The table lists the volume per atom, lattice parameter c and density of states near the Fermi level of 6 crystals of the NiAs type that contain antimony, calculated with LDA in GPAW 26.7.0.

```
crystal  volume per atom (Å³)   c (Å)  DOS within 0.2 eV of the Fermi level (states/eV per atom)
FeSb                    16.09  4.9221                                                       0.83
CoSb                    15.73  5.0795                                                       0.60
NiSb                    16.27  5.0233                                                       0.47
PdSb                    19.64  5.5225                                                       0.43
GaSb                    22.63  6.9883                                                       0.56
TiSb                    20.65  6.1666                                                       0.89
```

As a tendency, a larger lattice parameter c goes with a larger volume per atom. A few crystals may depart from it. The trend does not hold for CoSb and FeSb. Although CoSb has the larger lattice parameter c, 5.0795 Å compared with 4.9221 Å, its volume per atom of 15.73 Å³ is smaller than that of FeSb, 16.09 Å³. No crystal in the table has a volume per atom above that of GaSb, which is 22.63 Å³, and none has one below that of CoSb, which is 15.73 Å³.